# A table of mean nearest-neighbour distance, density of states near the Fermi level and formation energy for crystals of space group P-6m2

For 10 crystals of space group P-6m2 we list here the mean nearest-neighbour distance, density of states near the Fermi level and formation energy, which were obtained from calculations with r2SCAN+rVV10, carried out in the unnamed code.

```
crystal    mean nearest-neighbour distance (Å)  DOS within 0.2 eV of the Fermi level (states/eV per atom)  formation energy (eV/atom)
NbMoTe4                                 2.7609                                                      0.525                       -0.41
AlRu5                                   2.6154                                                      0.700                       -0.12
Pd4SiGe                                 2.5418                                                      0.436                       -0.44
Cr3Co3Ir2                               2.4797                                                      1.004                        0.14
ZrWSi2                                  2.4552                                                      0.738                       -0.21
Ga2IN                                   2.4091                                                      0.154                       -0.02
ZrWC2                                   2.2167                                                      0.148                       -0.50
CdSnO2                                  2.1031                                                      0.207                       -1.17
HfIn2CdO6                               2.0678                                                      0.106                       -2.05
In2CdGeO6                               1.9815                                                      0.074                       -1.54
```

Comparing the density of states near the Fermi level with the mean nearest-neighbour distance, one finds that the two mostly rise together, a higher density of states near the Fermi level going with a larger mean nearest-neighbour distance in most of the table. Compare Cr3Co3Ir2 and NbMoTe4. Although the density of states near the Fermi level of Cr3Co3Ir2 is higher (1.004 states/eV per atom against 0.525 states/eV per atom), its mean nearest-neighbour distance (2.4797 Å) is smaller than the 2.7609 Å of NbMoTe4. Of the crystals listed, NbMoTe4 has the largest mean nearest-neighbour distance, 2.7609 Å, and In2CdGeO6 the smallest, at 1.9815 Å.